Formation energy and volume per atom of crystals of space group P-62m

Each row is one of 9 crystals of space group P-62m, and the columns give its formation energy and volume per atom as calculated with LDA using Quantum ESPRESSO.

```
crystal      formation energy (eV/atom)  volume per atom (Å³)
Zr6NiTe2                         −0.662                 20.15
Zr3Al3Cu2Rh                      −0.616                 16.02
PtRu2                             0.056                 13.62
Zr6VTe2                          −0.503                 20.48
Zr12MnCoTe4                      −0.614                 20.07
Cs5SeCl3                         −1.584                 53.60
Mg4AsBr3Cl2                      −1.476                 25.21
Zr6MnTe2                         −0.567                 20.10
Pt6SiGe2                         −0.479                 14.56
```

Among these crystals, Cs5SeCl3 has the lowest formation energy (−1.584 eV/atom) and PtRu2 the highest (0.056 eV/atom). Crystals with a larger volume per atom mostly have a lower formation energy. Zr3Al3Cu2Rh and Zr6VTe2 break the rule: Zr6VTe2 has a larger volume per atom (20.48 Å³ against 16.02 Å³) and still a higher formation energy (−0.503 eV/atom against −0.616 eV/atom).